**The c-axis product of resistivity and mean free path, formation energy and lattice parameter a of crystals of space group P4/mmm that contain platinum**

This table holds calculated c-axis product of resistivity and mean free path, formation energy and lattice parameter a for 8 crystals of space group P4/mmm that contain platinum. The method was PBEsol, run in VASP.

```json
[
  {"crystal": "Ag2PtIr", "c-axis product of resistivity and mean free path (×10⁻¹⁶ Ω m²)": 15.5, "formation energy (eV/atom)": 0.33, "a (Å)": 2.7060},
  {"crystal": "AgPt5", "c-axis product of resistivity and mean free path (×10⁻¹⁶ Ω m²)": 11.3, "formation energy (eV/atom)": 0.01, "a (Å)": 2.7647},
  {"crystal": "CoPtSi2", "c-axis product of resistivity and mean free path (×10⁻¹⁶ Ω m²)": 7.4, "formation energy (eV/atom)": -0.37, "a (Å)": 2.8760},
  {"crystal": "CdPt", "c-axis product of resistivity and mean free path (×10⁻¹⁶ Ω m²)": 8.9, "formation energy (eV/atom)": -0.31, "a (Å)": 2.9481},
  {"crystal": "Al2PtRh", "c-axis product of resistivity and mean free path (×10⁻¹⁶ Ω m²)": 24.0, "formation energy (eV/atom)": -1.01, "a (Å)": 3.0897},
  {"crystal": "TiAgPt2", "c-axis product of resistivity and mean free path (×10⁻¹⁶ Ω m²)": 7.7, "formation energy (eV/atom)": -0.49, "a (Å)": 4.0011},
  {"crystal": "InCuPt2", "c-axis product of resistivity and mean free path (×10⁻¹⁶ Ω m²)": 11.5, "formation energy (eV/atom)": -0.37, "a (Å)": 4.0086},
  {"crystal": "LiInPt2", "c-axis product of resistivity and mean free path (×10⁻¹⁶ Ω m²)": 8.6, "formation energy (eV/atom)": -0.59, "a (Å)": 4.0302}
]
```

The table shows no clear relation between the lattice parameter a and the c-axis product of resistivity and mean free path.